**Computed Young's modulus, mean nearest-neighbour distance and formation energy of crystals that contain molybdenum**

The following Young's modulus, mean nearest-neighbour distance and formation energy of 9 crystals that contain molybdenum were calculated with GPAW at the PBE+D3(BJ) level. The mean atomic mass needs no calculation of the crystal and is derived from the formula alone.

| crystal | Young's modulus (GPa) | mean nearest-neighbour distance (Å) | mean atomic mass (u) | formation energy (eV/atom) |
|---|---|---|---|---|
| W3MoTe2Se6 (Pmm2) | 102.03 | 2.5627 | 114.7 | -0.460 |
| MoTeSe (P6_3mc) | 99.04 | 2.5927 | 100.8 | -0.466 |
| Mo4TeSe7 (Pm) | 98.51 | 2.5408 | 88.7 | -0.626 |
| WMoSe3S (Cm) | 104.70 | 2.4675 | 91.5 | -0.716 |
| Mo3SnS8 (P-6m2) | 81.67 | 2.4470 | 55.3 | -0.744 |
| MoS2 (R-3m) | 117.16 | 2.4168 | 53.4 | -0.759 |
| WMo3S8 (P-6m2) | 111.59 | 2.4014 | 60.7 | -1.005 |
| MoS2 (P6_3/mmc) | 110.17 | 2.3993 | 53.4 | -1.019 |
| WMoO4 (P-6m2) | 149.82 | 2.0385 | 57.3 | -1.896 |

Among these crystals, the highest Young's modulus belongs to WMoO4 and the lowest Young's modulus to Mo3SnS8. Where the mean nearest-neighbour distance is larger, the Young's modulus is mostly lower. Compare W3MoTe2Se6 with Mo3SnS8: the mean nearest-neighbour distance is 2.5627 Å against 2.4470 Å, while the Young's modulus is 102.03 GPa against 81.67 GPa, so the Young's modulus of W3MoTe2Se6 is higher despite its larger mean nearest-neighbour distance.